**Computed density and mean nearest-neighbour distance for crystals of space group Pa-3**

Listed below are the density and mean nearest-neighbour distance of 16 crystals of space group Pa-3, as calculated with PET-OMAD-S in UPET. No calculation is required for the mean atomic mass, which is determined by the formula.

| crystal | mean atomic mass (u) | density (g/cm³) | mean nearest-neighbour distance (Å) |
|---|---|---|---|
| WO2 | 71.95 | 11.8 | 2.03 |
| PdAs2 | 85.42 | 7.9 | 2.46 |
| ReTe2 | 147.14 | 10.7 | 2.68 |
| CdS2 | 58.84 | 4.7 | 2.28 |
| NiP2 | 40.21 | 5.1 | 2.21 |
| GaAs | 72.32 | 5.7 | 2.43 |
| PtS2 | 86.40 | 8.8 | 2.40 |
| RuS2 | 55.06 | 6.3 | 2.24 |
| SiO2 | 20.03 | 4.5 | 1.82 |
| FeS2 | 39.99 | 5.3 | 2.20 |
| WP2 | 81.93 | 8.1 | 2.31 |
| OsSe2 | 116.06 | 11.1 | 2.46 |
| CdSe2 | 90.12 | 6.2 | 2.52 |
| PbO2 | 79.73 | 10.1 | 2.20 |
| CuBr | 71.72 | 6.2 | 2.42 |
| SiSe2 | 62.01 | 5.4 | 2.50 |

A broad positive relation between density and mean atomic mass is seen: the crystals with a higher density mostly show a higher mean atomic mass. One deviation is seen for WO2 compared with CdSe2: the density is higher for WO2 (11.8 g/cm³) than for CdSe2 (6.2 g/cm³), whereas the mean atomic mass of WO2 (71.95 u) is lower than that of CdSe2 (90.12 u). The lower density of CdSe2 compared with WO2 is due to its larger volume per atom, 24.1 Å³ against 10.1 Å³. This outweighs the heavier atoms of CdSe2. Likewise, the density of RuS2 is higher than that of GaAs (6.3 g/cm³ compared with 5.7 g/cm³), whereas its mean atomic mass is lower (55.06 u against 72.32 u). Despite heavier atoms, GaAs is the less dense of the two. The reason is the volume per atom, which is 20.9 Å³ for GaAs and only 14.5 Å³ for RuS2. Values of the density range from 4.5 g/cm³ for SiO2 to 11.8 g/cm³ for WO2.